Volume per atom and shear modulus across a set of crystals of three elements

Listed below are volume per atom and shear modulus of 8 crystals of three elements. Every value was calculated with SevenNet-0 using SevenNet 0.13.0.

```
crystal,structure,volume per atom (Å³),shear modulus (GPa)
Mn2Ni9Pt,Cmmm,11.50,60.0
TiAl8Co4,I4/mmm,13.55,51.7
NbAsP,Cm,17.64,36.0
NiPtSi,half-Heusler,14.24,27.6
Si4Ge5Sn,Imm2,23.20,25.3
TaInO2,P-6m2,15.12,22.1
Zn5Te2S3,C2,23.71,17.8
AlInCu,half-Heusler,18.91,15.4
```

The shear modulus and the volume per atom tend to move in opposite directions: a crystal whose shear modulus is higher usually has a smaller volume per atom. NbAsP runs against this: its shear modulus is higher than that of NiPtSi (36.0 GPa against 27.6 GPa), yet its volume per atom, 17.64 Å³, is larger than the 14.24 Å³ of NiPtSi.